## Table of mean nearest-neighbour distance and band gap: crystals that contain oxygen

Here you will find 11 crystals that contain oxygen together with their mean nearest-neighbour distance and band gap. Every value comes from a PBEsol calculation run in the unnamed code.

| crystal | mean nearest-neighbour distance (Å) | band gap (eV) |
|---|---|---|
| ZrTiGe2O8 (C222) | 1.9176 | 2.87 |
| NbMoO5 (Amm2) | 1.8957 | 0.00 |
| La4Sn3PbO4 (I4mm) | 2.6113 | 0.00 |
| Ba2CaHf3O9 (Cmmm) | 2.2229 | 3.59 |
| ZnAl3GaCdO8 (R3m) | 1.9437 | 2.84 |
| BaSrO2 (P-3m1) | 2.6206 | 2.62 |
| La2O3 (R-3c) | 2.3855 | 3.68 |
| LuAlO3 (cubic perovskite) | 1.9780 | 3.02 |
| MgHg3O4 (P3m1) | 2.0989 | 0.00 |
| TaVO4 (P-4m2) | 1.9804 | 0.00 |
| BaTi2PbO6 (I4mm) | 2.0366 | 1.93 |

The band gap does not follow the mean nearest-neighbour distance in any obvious pattern within this set. The largest mean nearest-neighbour distance in this set belongs to BaSrO2 (2.6206 Å). The smallest belongs to NbMoO5 (1.8957 Å). Although LuAlO3 and TaVO4 match closely in mean nearest-neighbour distance, at 1.9780 Å and 1.9804 Å, they differ clearly in band gap, at 3.02 eV and 0.00 eV.